Calculated quantities: distance to the site's neighbours, change in volume per atom and substitution energy. Set: 12 oxygen-doped crystals that contain nitrogen. Method: PBE. Program: VASP.

```
crystal,crystal structure,defect,mean distance to neighbours (Å),change in volume (%),substitution energy (eV)
ScAlInN3,P-3m1,"O-doped, cell of 48 atoms",2.3414,0.121,-2.50
TaWMoN3,P3m1,"O-doped, cell of 24 atoms",2.3378,1.935,-1.30
YSc4N5,R-3m,"O-doped, cell of 30 atoms",2.3296,-0.298,-3.21
Zr2HfN3,P-3m1,"O-doped, cell of 36 atoms",2.3285,0.021,-1.79
ScN,rock salt,"O-doped, cell of 32 atoms",2.2949,-0.287,-3.17
HfMoCN,P3m1,"O-doped, cell of 36 atoms",2.2880,0.193,-1.73
WMo3N4,P-3m1,"O-doped, cell of 32 atoms",2.2402,0.418,-0.45
Sn3N4,P6_3/m,"O-doped, cell of 28 atoms",2.1578,-0.087,-2.39
GaInN2,R3m,"O-doped, cell of 28 atoms",2.1523,0.804,-2.31
Zr3Ge3N8,R3,"O-doped, cell of 28 atoms",2.0849,2.246,-1.67
Si3Ge3N8,R-3m,"O-doped, cell of 28 atoms",2.0253,1.011,-1.17
B2PN,Cm,"O-doped, cell of 24 atoms",1.9875,3.886,-0.42
```

On the whole, substitution energy follows change in volume per atom. Entries with a larger change in volume per atom mostly show a higher substitution energy. Compare O-doped Zr3Ge3N8 (change in volume per atom 2.246 %, substitution energy -1.67 eV) with O-doped WMo3N4 (change in volume per atom 0.418 %, substitution energy -0.45 eV). Here the crystal with the larger change in volume per atom has the lower substitution energy. Of all entries, O-doped B2PN has the largest change in volume per atom, 3.886 %, and O-doped YSc4N5 the smallest, -0.298 %.

The defects carry no charge, and the pure elements serve as the reservoirs for exchanged atoms.